**Films with (010) faces and their surface energy and mean nearest-neighbour distance**

We calculated the surface energy and mean nearest-neighbour distance of 12 films with (010) faces with MACE-MPA-0, using MACE 0.3.16, and the results are listed below.

\begin{tabular}{lrrrr}
\hline
crystal & crystal structure & film & surface energy (J/m²) & mean nearest-neighbour distance (Å) \\
\hline
WSiGe(010) & Cmcm & 12.1 Å & 1.67 & 2.59 \\
Ni3Te2(010) & P2\_1/m & 5.7 Å & 0.72 & 2.45 \\
PdPtSiGe(010) & Pmc2\_1 & 12.2 Å & 1.44 & 2.44 \\
Al5InAs3P3(010) & Cm & 12.0 Å & 0.64 & 2.40 \\
ScAlInN3(010) & Imm2 & 6.7 Å & 0.88 & 2.14 \\
Zr2VCN2(010) & Imm2 & 4.5 Å & 1.60 & 2.12 \\
Au2O3(010) & Fdd2 & 6.4 Å & 0.98 & 1.99 \\
GaInN2(010) & Pmc2\_1 & 5.9 Å & 1.24 & 1.98 \\
Zn3CdO4(010) & Cm & 5.0 Å & 0.81 & 1.96 \\
MgZnO2(010) & Cm & 8.2 Å & 1.14 & 1.95 \\
MgZn3O4(010) & Amm2 & 7.8 Å & 2.29 & 1.92 \\
TiVO4(010) & Cmmm & 13.2 Å & 0.33 & 1.89 \\
\hline
\end{tabular}

The highest surface energy in the table belongs to MgZn3O4(010) (2.29 J/m²). The lowest surface energy belongs to TiVO4(010) (0.33 J/m²). Sorting by surface energy does not bring any clear order into mean nearest-neighbour distance for this set.